**Calculated density, longitudinal speed of sound and Young's modulus for crystals that contain aluminium**

The table below lists density, longitudinal speed of sound and Young's modulus for 14 crystals that contain aluminium, calculated with SevenNet-l3i5 in SevenNet. Mean atomic mass is taken from the formula and is not an output of the calculations. Some of these crystals exist only on paper. Calculations of this kind cannot show whether all of them can be made.

| crystal | structure | density (g/cm³) | longitudinal speed of sound (km/s) | Young's modulus (GPa) | mean atomic mass (u) |
|---|---|---|---|---|---|
| AlAgTe2 | R-3m | 6.393 | 3.071 | 23 | 97.51 |
| AlCoCu2 | Cmmm | 7.229 | 5.699 | 147 | 53.25 |
| AlGa3In2Sb6 | Cm | 5.147 | 3.247 | 41 | 99.70 |
| AlGaS3 | R-3 | 3.539 | 5.979 | 75 | 38.58 |
| LuAl2GaO6 | R3 | 6.436 | 6.813 | 224 | 39.47 |
| Al4CuRu | I422 | 4.838 | 5.373 | 71 | 45.42 |
| AlCdSbSe | R3m | 4.699 | 3.680 | 42 | 85.03 |
| CaAl2 | cubic Laves | 2.421 | 6.120 | 65 | 31.35 |
| AlGa5P5N | Cm | 3.991 | 5.791 | 101 | 45.37 |
| ScAlCu2O4 | P-3m1 | 4.698 | 6.769 | 136 | 32.88 |
| Lu3Al4InO12 | R3 | 7.511 | 6.077 | 231 | 46.98 |
| Al3InAs3P | Amm2 | 3.856 | 5.260 | 82 | 56.44 |
| AlSb | zinc blende | 4.072 | 4.081 | 44 | 74.37 |
| AlGa2In2Sb5 | P1 | 5.151 | 3.309 | 41 | 100.49 |

- Young's modulus generally follows longitudinal speed of sound: crystals whose longitudinal speed of sound is higher mostly have a higher Young's modulus.
- CaAl2 and AlCoCu2 do not fit this pattern. Longitudinal speed of sound is higher for CaAl2 (6.120 km/s against 5.699 km/s), while its Young's modulus is lower (65 GPa against 147 GPa).
- CaAl2 and Lu3Al4InO12 have nearly the same longitudinal speed of sound, 6.120 km/s and 6.077 km/s, but clearly different Young's modulus: 65 GPa against 231 GPa.